## A comparison of distance to the site's neighbours and maximum gap near the Fermi level among gadolinium-doped crystals

For 8 gadolinium-doped crystals, the distance to the site's neighbours and maximum gap near the Fermi level were calculated with PBEsol using the unnamed code, and the results are collected in the following table.

\begin{tabular}{lrrrr}
\hline
crystal & crystal structure & defect & mean distance to neighbours (Å) & max. gap near the Fermi level (eV) \\
\hline
PbSe & rock salt & Gd-doped, cell of 32 atoms & 2.930 & 0.27 \\
CdTe & zinc blende & Gd-doped, cell of 32 atoms & 3.001 & 0.78 \\
CdS & zinc blende & Gd-doped, cell of 32 atoms & 2.644 & 1.14 \\
BaLaAlS4 & P2\_1/m & Gd-doped, cell of 28 atoms & 2.814 & 1.28 \\
TiO2 & I4\_1/amd & Gd-doped, cell of 30 atoms & 2.197 & 2.12 \\
LaCO & C2/m & Gd-doped, cell of 24 atoms & 2.316 & 2.75 \\
ZrO2 & P2\_1/c & Gd-doped, cell of 24 atoms & 2.282 & 3.48 \\
Y2O3 & C2/m & Gd-doped, cell of 45 atoms & 2.368 & 3.77 \\
\hline
\end{tabular}

- Of the crystals listed, Gd-doped Y2O3 has the largest maximum gap near the Fermi level (3.77 eV), while the smallest maximum gap near the Fermi level belongs to Gd-doped PbSe (0.27 eV).
- The maximum gap near the Fermi level and the distance to the site's neighbours broadly move in opposite directions. Where the maximum gap near the Fermi level is larger, the distance to the site's neighbours is usually smaller.
- Comparing Gd-doped Y2O3 with Gd-doped TiO2 shows a departure from the tendency: Gd-doped Y2O3 has the larger maximum gap near the Fermi level (3.77 eV versus 2.12 eV) but the larger distance to the site's neighbours (2.368 Å versus 2.197 Å).
- Taking the 4 crystals that contain oxygen as one group, their mean maximum gap near the Fermi level comes to 3.03 eV, against 0.87 eV for all other crystals in the table.